We ran PBEsol calculations in SIESTA for 7 crystals that contain gallium. The table shows the resulting band gaps. We did not relax the structures again here. They had already been relaxed with PBE. The mean atomic mass is not a calculated result. It follows from the formula.

| crystal | mean atomic mass (u) | band gap (eV) |
|---|---|---|
| Ga3InAs4 (Cm) | 78.0 | 0.000 |
| Al6GaSbAs6 (R3m) | 57.4 | 0.163 |
| Ga4P3N (P-43m) | 48.2 | 0.000 |
| Mg2GaIn3O8 (R-3m) | 42.2 | 1.760 |
| Al2Ga2PN3 (P3m1) | 33.3 | 0.000 |
| GaAlN2 (R3m) | 31.2 | 2.620 |
| AlGaO3 (R3) | 28.9 | 3.506 |

In this table, the mean atomic mass tends to drop as the band gap rises. Al6GaSbAs6 and Al2Ga2PN3 go against this tendency. Al6GaSbAs6 has the larger band gap (0.163 eV against 0.000 eV), but its mean atomic mass is higher (57.4 u against 33.3 u).